### Maximum zone-centre phonon frequency without LO shift and band gap of crystals of two elements

The following table holds calculated maximum zone-centre phonon frequency without LO shift and band gap for 7 crystals of two elements. We run all calculations with SCAN in VASP 6.6.1.

| crystal | max. phonon at Γ, no LO shift (cm⁻¹) | band gap (eV) |
|---|---|---|
| TiGa (P4/mmm) | 261 | 0.000 |
| RuSi2 (fluorite) | 281 | 0.000 |
| AgF (rock salt) | 193 | 0.000 |
| CdTe (zinc blende) | 138 | 0.976 |
| AgBr (rock salt) | 75 | 1.155 |
| MgTe (zinc blende) | 241 | 3.034 |
| BeO (zinc blende) | 719 | 7.784 |

The band gap does not follow the maximum zone-centre phonon frequency without LO shift in any clear way here.